Calculations with optB88-vdW, run in SIESTA, provide the maximum atomic spin moments of the 12 crystals that contain carbon in the table below. We use crystal structures that PBE relaxed beforehand. We take the mean atomic mass from the chemical formula. No calculation is needed for it. The results do not tell us whether each of these crystals can be made. Some are known only on paper.

| crystal | max. spin moment of an atom (μB) | mean atomic mass (u) |
|---|---|---|
| NiCO3 (R-3c) | 1.5 | 23.7 |
| Co3HgC (Pm-3m) | 0.4 | 77.9 |
| Hf2Ta3CrC6 (Cm) | 2.0 | 85.3 |
| TiMoCN (P3m1) | 0.4 | 42.5 |
| CdCoC2S6 (R-3) | 0.6 | 38.8 |
| Co2Ir2C (P4/mmm) | 1.4 | 102.9 |
| FeCO3 (R-3c) | 3.6 | 23.2 |
| CrMoC2 (P4/mmm) | 1.9 | 43.0 |
| Co4C (Pm-3m) | 1.9 | 49.5 |
| Ti4Cr2CN (P-3m1) | 2.3 | 40.2 |
| CoCO3 (R-3c) | 2.6 | 23.8 |
| Hf4Cr2CN (P-3m1) | 2.5 | 105.5 |

We find no clear pattern between the maximum atomic spin moment and the mean atomic mass in these crystals.